Sheets that contain selenium: energy above the bulk, ionisation energy and band gap

VASP was used with rVV10 for all entries. The table holds energy above the bulk, ionisation energy and band gap. It covers 19 sheets that contain selenium.

\begin{tabular}{lrrrr}
\hline
crystal & form & energy above the bulk (J/m²) & ionisation energy (eV) & band gap (eV) \\
\hline
MgPSe3 & 3 layers & 0.340 & 6.05 & 1.89 \\
Sc2Ge2Se5 & 2 layers & 0.350 & 5.97 & 0.93 \\
MoSeS & 2 layers & 0.485 & 5.93 & 1.17 \\
Cr2SiGeSe6 & single layer & 0.384 & 5.75 & 0.87 \\
HfSe2 & single layer & 0.344 & 5.69 & 0.66 \\
Hf2TiSe4S2 & 2 layers & 0.408 & 5.67 & 0.18 \\
Al2Se5 & 2 layers & 0.350 & 5.44 & 1.27 \\
Sc4Te5Se & 2 layers & 0.381 & 5.37 & 0.40 \\
PtSnSe4 & 4 layers & 0.482 & 5.34 & 0.27 \\
AsSe2 & single layer & 0.395 & 5.34 & 1.43 \\
MoSe2 & 2 layers & 0.470 & 5.24 & 1.11 \\
Sb2Se3 & 2 layers & 0.509 & 5.23 & 0.70 \\
GaAsP2Se6 & 2 layers & 0.343 & 5.21 & 0.68 \\
WMoSe4 & 2 layers & 0.473 & 5.19 & 1.12 \\
PtSe2 & 2 layers & 0.542 & 5.16 & 0.31 \\
BiSe2 & 2 layers & 0.586 & 5.01 & 0.80 \\
SbSe2 & 4 layers & 0.508 & 4.96 & 0.61 \\
GeSe & single layer & 0.497 & 4.78 & 1.22 \\
HfIn2Se3 & single layer & 0.516 & 4.27 & 0.51 \\
\hline
\end{tabular}

The top value of the ionisation energy belongs to MgPSe3: 6.05 eV. The bottom value belongs to HfIn2Se3: 4.27 eV. Compare the energy above the bulk with the ionisation energy. Crystals with a higher energy above the bulk mostly have a lower ionisation energy. This is a tendency, not a rule. Not every pair fits. MoSeS has the higher energy above the bulk, 0.485 J/m² compared with 0.343 J/m² for GaAsP2Se6. Its ionisation energy, 5.93 eV, is higher than the 5.21 eV of GaAsP2Se6.